This table holds lattice parameter a and longitudinal speed of sound of 7 crystals of space group Pmm2 that contain phosphorus. None of it is measured. I calculated everything with PET-OMat-S in UPET.

```
crystal        a (Å)  longitudinal speed of sound (km/s)
In4Sb2AsP      4.494                               3.704
In3AsP2        4.268                               4.386
Al3In3Sb2AsP3  4.191                               4.625
Al2In2SbAsP2   4.165                               4.819
AlGaIn2AsP3    4.088                               5.141
Al3InSbAsP2    4.122                               5.356
GaBAsP         3.585                               6.394
```

Where the lattice parameter a is larger, the longitudinal speed of sound is mostly lower. Compare Al3InSbAsP2 and AlGaIn2AsP3. The lattice parameter a of Al3InSbAsP2 is larger (4.122 Å against 4.088 Å), but its longitudinal speed of sound, 5.356 km/s, is higher than that of AlGaIn2AsP3, 5.141 km/s. The lattice parameter a ranges from 3.585 Å for GaBAsP to 4.494 Å for In4Sb2AsP.